The following table summarizes the Young's modulus and bulk modulus of 11 crystals that contain silicon, as calculated with UPET 0.3.1 at the PET-OMAD-S level. No calculation is involved in the mean atomic mass, which is fixed by the formula of each compound.

```
crystal             mean atomic mass (u)  Young's modulus (GPa)  bulk modulus (GPa)
Si4GeC5 (R3m)                       24.5                  395.1               206.1
VW4Si10 (I4/mmm)                    71.1                  388.3               206.2
Si4SnC5 (P3m1)                      29.1                  342.9               192.1
ZrHfSi2O8 (I-4m2)                   37.8                  268.3               217.5
HfPdSi (Pnma)                      104.3                  228.6               165.2
ZrSi3C4 (Amm2)                      27.9                  216.3               180.3
Zr3Mo3Si2 (R32)                     77.2                  205.8               164.3
ZrHfSiGe (Pm)                       92.6                  183.0               131.5
Ti2NbVPdSi3 (Pmmm)                  53.8                  165.5               165.0
Pt10Si2SnPb (Pmmm)                 166.6                  161.2               202.9
HfSi5Ge5C (Cm)                      57.8                   94.2                87.9
```

The highest Young's modulus in the table is found for Si4GeC5 (395.1 GPa), and the lowest for HfSi5Ge5C (94.2 GPa). A tendency for the bulk modulus to be higher in crystals whose Young's modulus is higher can be seen in the table. This tendency does not hold for HfPdSi and Pt10Si2SnPb. Although HfPdSi has the higher Young's modulus of the two (228.6 GPa against 161.2 GPa), its bulk modulus, 165.2 GPa, is lower than that of Pt10Si2SnPb, 202.9 GPa. An additional counterexample is provided by Si4GeC5 relative to ZrHfSi2O8. The higher Young's modulus is found for Si4GeC5 (395.1 GPa, as opposed to 268.3 GPa), while the bulk modulus of Si4GeC5, at 206.1 GPa, is lower than that of ZrHfSi2O8 at 217.5 GPa.